Results for crystals of space group R3m: mean nearest-neighbour distance, effective hole mass, effective electron mass and minimum direct gap

For 14 crystals of space group R3m, the mean nearest-neighbour distance, effective hole mass, effective electron mass and minimum direct gap were computed at the r2SCAN level with VASP. The table gives the results.

| crystal | mean nearest-neighbour distance (Å) | hole mass (mₑ) | electron mass (mₑ) | minimum direct gap (eV) |
|---|---|---|---|---|
| CsKICl | 3.395 | 1.6 | 0.401 | 4.36 |
| ZnHg2PbTe4 | 2.817 | 0.2 | 0.107 | 0.50 |
| Cd5Te3Se2 | 2.731 | 0.2 | 0.088 | 0.66 |
| Ga4CdSb4S | 2.578 | 0.1 | 0.039 | 0.37 |
| Sc4ZnAs4S | 2.542 | 2.1 | 3.913 | 1.56 |
| AlHgAsSe | 2.458 | 0.2 | 0.069 | 0.67 |
| Zn3Cd2SeS4 | 2.406 | 0.4 | 0.167 | 1.74 |
| ZnS | 2.332 | 0.4 | 0.196 | 2.75 |
| Zn3Be2TeS4 | 2.269 | 0.4 | 0.237 | 1.89 |
| Sc4Al3N7 | 2.143 | 0.5 | 0.403 | 1.79 |
| CsBrO3 | 1.982 | 2.2 | 0.910 | 4.48 |
| AlBiO3 | 1.941 | 1.4 | 0.319 | 3.48 |
| AlGaB2N4 | 1.663 | 0.6 | 0.414 | 4.07 |
| NaCNO | 1.504 | 2.3 | 0.628 | 5.18 |

Crystals with a larger minimum direct gap mostly have a smaller mean nearest-neighbour distance. Compare CsKICl and Zn3Cd2SeS4: the minimum direct gap is 4.36 eV for CsKICl and 1.74 eV for Zn3Cd2SeS4, while the mean nearest-neighbour distance is 3.395 Å and 2.406 Å. Against the tendency, the mean nearest-neighbour distance of CsKICl is larger. No crystal in the table exceeds the mean nearest-neighbour distance of CsKICl, and none falls below that of NaCNO.